Calculated values of density, volume per atom and band gap: crystals of space group R3m

Listed here are 8 crystals of space group R3m together with their density, volume per atom and band gap, as calculated in CP2K 2026.2 at the LDA level.

```
crystal      density (g/cm³)  volume per atom (Å³)  band gap (eV)
Al5Sb4As                4.26                27.144          0.538
ScSb3Te2Se4             6.09                26.756          0.475
Bi7Sb                   9.79                33.612          0.000
VSnBC                   6.54                12.213          0.000
Mg4PbTe4Se              4.45                33.375          1.259
InBBi2                  8.72                25.887          0.000
GaInP2                  4.59                22.295          0.376
NiCu2Ag3Sb2             9.73                16.058          0.000
```

As a rule, though not always, a larger band gap comes with a lower density. ScSb3Te2Se4 and GaInP2 run against this trend. The band gap of ScSb3Te2Se4 is larger (0.475 eV versus 0.376 eV), while its density is higher (6.09 g/cm³ versus 4.59 g/cm³).

Volumes from LDA tend to be a little smaller than measured ones, which makes the densities slightly high.